The values below are calculated, not measured. They give the density and lattice parameter a of 17 crystals of space group Pm-3m that contain carbon, from rev-vdW-DF2 runs in VASP 6.6.1. The mean atomic mass is not a calculated result. It follows from the formula.

| crystal | density (g/cm³) | mean atomic mass (u) | a (Å) |
|---|---|---|---|
| AlCo3C | 7.06 | 43 | 3.70 |
| AlFe3C | 6.57 | 41 | 3.74 |
| Ti3AlC | 4.21 | 37 | 4.16 |
| NbV3C4 | 6.38 | 37 | 4.24 |
| Ti3VC4 | 5.16 | 30 | 4.27 |
| Ta3AlC | 12.37 | 116 | 4.27 |
| Ta3VC4 | 12.46 | 80 | 4.41 |
| Nb3VC4 | 7.22 | 47 | 4.43 |
| Ta3NbC4 | 12.73 | 85 | 4.47 |
| Sc3AlC | 3.19 | 35 | 4.49 |
| Sc3InC | 4.69 | 52 | 4.53 |
| Hf3VC4 | 11.32 | 79 | 4.53 |
| Zr3VC4 | 6.43 | 47 | 4.58 |
| Hf3NbC4 | 11.65 | 85 | 4.59 |
| Zr4CN3 | 7.11 | 52 | 4.61 |
| Zr3NbC4 | 6.92 | 52 | 4.63 |
| Zr4C3N | 6.78 | 52 | 4.67 |

The density ranges from 3.19 g/cm³ for Sc3AlC to 12.73 g/cm³ for Ta3NbC4. As a rule, the density is higher where the mean atomic mass is higher. The rule does not always hold. Among the departures from this tendency is Sc3InC. Its mean atomic mass of 52 u exceeds the 43 u of AlCo3C, whereas its density (4.69 g/cm³) is lower than the 7.06 g/cm³ found for AlCo3C. Sc3InC is less dense than AlCo3C because its atoms take up more room. The volume per atom is 18.537 Å³ for Sc3InC and 10.154 Å³ for AlCo3C. This is enough to outweigh the heavier atoms of Sc3InC, since density is mass per atom over volume per atom. Compare Zr3NbC4 with Nb3VC4 as well. Their mean atomic masses are 52 u and 47 u, so the mean atomic mass of Zr3NbC4 is higher. Their densities are 6.92 g/cm³ and 7.22 g/cm³. The density of Zr3NbC4 is thus lower, which again goes against the trend. The atoms of Zr3NbC4 are heavier, yet Zr3NbC4 is less dense than Nb3VC4. The reason is that they take up more room. The volume per atom is 12.441 Å³ for Zr3NbC4 and 10.855 Å³ for Nb3VC4. Density is mean atomic mass divided by volume per atom, so the larger volume outweighs the higher mass. Split the table in two. The 3 crystals that contain tantalum have a mean density of 12.52 g/cm³. The remaining ones average 6.76 g/cm³.